### Computed distance to the site's neighbours and change in volume per atom: point defects in crystals that contain indium

Below are distance to the site's neighbours and change in volume per atom of 12 point defects in crystals that contain indium, all computed with rev-vdW-DF2 using CP2K 2026.2.

```
crystal	crystal structure	defect	mean distance to neighbours (Å)	change in volume (%)
ScInTe3	Cmc2_1	As-doped, cell of 30 atoms	2.6586	-1.59
Ga2In3As3P2	R3m	16.7% Te	2.8881	3.84
RbIn6Ag4	P-6m2	12.5% Hg	3.0539	1.86
In2TeSe	R3m	As-doped, cell of 28 atoms	2.6816	-1.12
AlGaInAs3	Imm2	6.67% Se	2.6755	1.29
Al2In4Sb3P3	Cm	16.7% Ge	2.7553	0.05
Ga2In3Sb5	Cm	Zn-doped, cell of 30 atoms	2.6840	-0.41
InSe	R3m	25% Pd	2.7365	-8.14
LaInPtSi2	Pmm2	12.5% Ge	2.6877	0.98
InAs	zinc blende	6.25% Pb	2.8166	1.50
In2CdS4	Ama2	Ge-doped, cell of 28 atoms	2.4442	-0.29
In4Sb3As	P-43m	12.5% Sn	2.8779	1.66
```

A larger change in volume per atom mostly goes with a larger distance to the site's neighbours. Compared with InSe with 25% Pd, AlGaInAs3 with 6.67% Se has a larger change in volume per atom (1.29 %, -8.14 %) and still a smaller distance to the site's neighbours (2.6755 Å, 2.7365 Å). RbIn6Ag4 with 12.5% Hg shows the largest distance to the site's neighbours here (3.0539 Å), while Ge-doped In2CdS4 shows the smallest (2.4442 Å).